We calculated the minimum direct gaps of 10 crystals that contain yttrium with HSE03, using VASP, and the results are listed below. The geometries come from an earlier relaxation with PBE. The mean atomic mass column is not computed by the method. It is fixed by the formula of each crystal.

```
crystal    structure  mean atomic mass (u)  minimum direct gap (eV)
Y3GaIn2N6       P4mm                 54.18                      1.2
YInN2         P4/nmm                 57.94                      1.6
YAgSO          I-4m2                 61.21                      2.1
YNbO4          P-4m2                 40.97                      3.0
La2YScO6          Pm                 50.77                      4.7
Y2GeSnO7          Cm                 43.74                      4.8
Y2HfGeO7          Cm                 49.18                      5.7
Y2HfTiO7          Cm                 46.92                      5.8
YScO3           Pnma                 36.37                      6.0
YScB2O6          R-3                 25.15                      6.3
```

If you compare pairs of crystals, the one with the larger minimum direct gap mostly has the lower mean atomic mass. An example that breaks the pattern: Y2HfGeO7 (minimum direct gap 5.7 eV, mean atomic mass 49.18 u) and YNbO4 (minimum direct gap 3.0 eV, mean atomic mass 40.97 u). Although the minimum direct gap of Y2HfGeO7 is larger, its mean atomic mass is higher. The minimum direct gap ranges from 1.2 eV for Y3GaIn2N6 up to 6.3 eV for YScB2O6.